### Density, mean nearest-neighbour distance and formation energy of crystals of space group F222

Table 1 gives calculated values of density, mean nearest-neighbour distance and formation energy for 15 crystals of space group F222. The calculations used SevenNet-l3i5 and were run in SevenNet 0.13.0. The mean atomic mass requires no calculation beyond the formula of each crystal.

```
crystal	density (g/cm³)	mean atomic mass (u)	mean nearest-neighbour distance (Å)	formation energy (eV/atom)
TiVSi4	4.4	35.2	2.51	-0.5305
ZrTiSi4	4.5	41.9	2.62	-0.5551
ZrFeN2Cl	4.5	42.1	2.05	-0.5818
Ag4SeSO8	5.3	47.9	1.81	-0.6523
K4NbVAg2S8	2.8	48.3	2.56	-0.9954
TiSiGe	5.5	49.5	2.59	-0.4930
HfTiSi4	6.2	56.4	2.61	-0.5435
TiTaSi4	6.5	56.9	2.57	-0.5262
TiVGe4	6.9	64.9	2.62	-0.2821
TiWSi2Ge2	8.0	72.2	2.58	-0.3257
ScTaGe4	8.2	86.1	2.73	-0.3800
TiPtSi	9.8	90.3	2.64	-0.7412
GeSn	6.6	95.7	2.83	0.1563
Cd2NiAuPb2	10.9	149.1	2.89	-0.0121
Cd2CuAuPb2	10.6	150.0	2.90	-0.0251
```

- In most cases, a higher mean atomic mass goes with a higher formation energy.
- TiPtSi runs against this tendency when compared with TiSiGe. Its mean atomic mass is higher, with 90.3 u as opposed to 49.5 u. Its formation energy, however, is lower, with -0.7412 eV/atom as opposed to -0.4930 eV/atom.
- Another exception involves K4NbVAg2S8 and TiVSi4. Here K4NbVAg2S8 has a higher mean atomic mass, 48.3 u versus 35.2 u. Its formation energy of -0.9954 eV/atom is still lower than the -0.5305 eV/atom of TiVSi4.

Calculations of this kind do not show whether all of these crystals can be made. Some of them exist only on paper.